Table of shear modulus, elastic constant C33, longitudinal speed of sound and density for crystals of space group R-3m that contain cobalt

The table below lists the shear modulus, elastic constant C33, longitudinal speed of sound and density of 12 crystals of space group R-3m that contain cobalt, as calculated with EAM in LAMMPS 22 Jul 2025.

| crystal | shear modulus (GPa) | C33 (GPa) | longitudinal speed of sound (km/s) | density (g/cm³) |
|---|---|---|---|---|
| Fe5Co4Ni | 63.0 | 342.4 | 5.57 | 8.4 |
| Ti2Co3Ag | 51.0 | 202.0 | 5.42 | 7.3 |
| Co2Ni4Pd | 68.5 | 311.4 | 5.33 | 9.3 |
| Co5Cu3 | 62.2 | 283.4 | 5.21 | 8.9 |
| Co4AgPd3 | 60.3 | 303.4 | 5.11 | 10.2 |
| CoNiCu2 | 68.0 | 268.7 | 5.10 | 8.9 |
| Co3AgW2 | 79.2 | 339.3 | 5.04 | 12.9 |
| Co3NiPd4 | 59.9 | 298.9 | 5.02 | 10.4 |
| Co2NiPd | 57.3 | 276.7 | 5.00 | 9.6 |
| Fe4Co3 | 38.0 | 257.7 | 4.74 | 8.3 |
| Co3Ag2 | 49.1 | 230.2 | 4.71 | 9.5 |
| CoAg3 | 42.0 | 194.5 | 4.16 | 10.1 |

Of the crystals listed, Fe5Co4Ni has the highest elastic constant C33, 342.4 GPa, and CoAg3 has the lowest elastic constant C33, 194.5 GPa. A broad positive relation between elastic constant C33 and shear modulus is observed: a higher elastic constant C33 mostly goes with a higher shear modulus. Compare Co4AgPd3 and CoNiCu2: the elastic constant C33 is higher for Co4AgPd3 (303.4 GPa against 268.7 GPa), whereas the shear modulus of Co4AgPd3 is lower (60.3 GPa against 68.0 GPa). This does not follow the tendency.